Calculations with SevenNet-0 in SevenNet 0.13.0 yield the surface energy and mean nearest-neighbour distance of 17 films with (0001) faces that contain oxygen, which the table collects.

\begin{tabular}{lrrrr}
\hline
crystal & crystal structure & film & surface energy (J/m²) & mean nearest-neighbour distance (Å) \\
\hline
Gd2O3(0001) & P-3m1 & 17.5 Å & 0.784 & 2.3261 \\
Ga3NO3(0001) & P6\_3/m & 7.8 Å & 1.002 & 1.8280 \\
In2O3(0001) & R-3c & 9.7 Å & 0.961 & 2.1033 \\
Ni2O3(0001) & R-3c & 4.4 Å & 0.732 & 1.8585 \\
Ti2O3(0001) & R-3c & 9.3 Å & 1.121 & 1.9471 \\
Ga2O3(0001) & R-3c & 6.7 Å & 0.753 & 1.8830 \\
SnO2(0001) & P3\_121 & 12.8 Å & 0.339 & 1.9769 \\
SiO2(0001) & P3\_121 & 7.4 Å & 2.211 & 1.5929 \\
GeO2(0001) & P3\_221 & 9.6 Å & 0.525 & 1.7539 \\
Y2O3(0001) & R-3c & 7.6 Å & 1.252 & 2.1753 \\
ZnSnO3(0001) & R-3 & 4.8 Å & 0.322 & 1.9533 \\
LaOF(0001) & R-3m & 13.4 Å & 0.811 & 2.4675 \\
InCu3O2(0001) & R-3m & 13.0 Å & 0.245 & 1.9419 \\
La2O3(0001) & P-3m1 & 18.6 Å & 0.671 & 2.4358 \\
TiCoO3(0001) & R-3 & 14.0 Å & 0.613 & 1.9145 \\
Sc2O3(0001) & P-3m1 & 16.7 Å & 0.394 & 2.1188 \\
Al2O3(0001) & R-3c & 8.7 Å & 1.526 & 1.8039 \\
\hline
\end{tabular}

The mean nearest-neighbour distance ranges from 1.5929 Å for SiO2(0001) to 2.4675 Å for LaOF(0001). Between mean nearest-neighbour distance and surface energy, the values in the table reveal no clear connection. For Ti2O3(0001) and InCu3O2(0001), the mean nearest-neighbour distance is almost the same (1.9471 Å and 1.9419 Å), while the surface energy is 1.121 J/m² for the first and 0.245 J/m² for the second.